Comparing crystals of space group P-1 that contain oxygen by band gaps

Here the calculated band gaps are shown for 10 crystals of space group P-1 that contain oxygen. The values come from PBEsol calculations carried out in Quantum ESPRESSO 7.5. The mean atomic mass in the table is not a result of the calculations. It follows directly from the chemical formula.

\begin{tabular}{lrr}
\hline
crystal & band gap (eV) & mean atomic mass (u) \\
\hline
Li4V2WMoO8 & 0.00 & 33.59 \\
LaYH2O4 & 3.86 & 36.73 \\
Li2VWO4 & 0.00 & 39.08 \\
Li4GeO4 & 3.99 & 18.27 \\
Si2GeSnO8 & 2.48 & 31.29 \\
NaMn3CrO8 & 0.00 & 28.29 \\
K2Si4O9 & 4.57 & 22.30 \\
Ag4TeO5 & 0.00 & 63.91 \\
BaSrCu2O4 & 0.00 & 52.00 \\
LiBeBO3 & 6.17 & 12.46 \\
\hline
\end{tabular}

The band gap mostly runs against the mean atomic mass, so that a higher mean atomic mass tends to come with a smaller band gap. NaMn3CrO8 and LaYH2O4 are one counterexample. The mean atomic mass of LaYH2O4 (36.73 u) is higher than that of NaMn3CrO8 (28.29 u), but the band gap of LaYH2O4 (3.86 eV) is larger than that of NaMn3CrO8 (0.00 eV).

As is usual for PBEsol, the calculated band gaps are expected to be smaller than measured ones.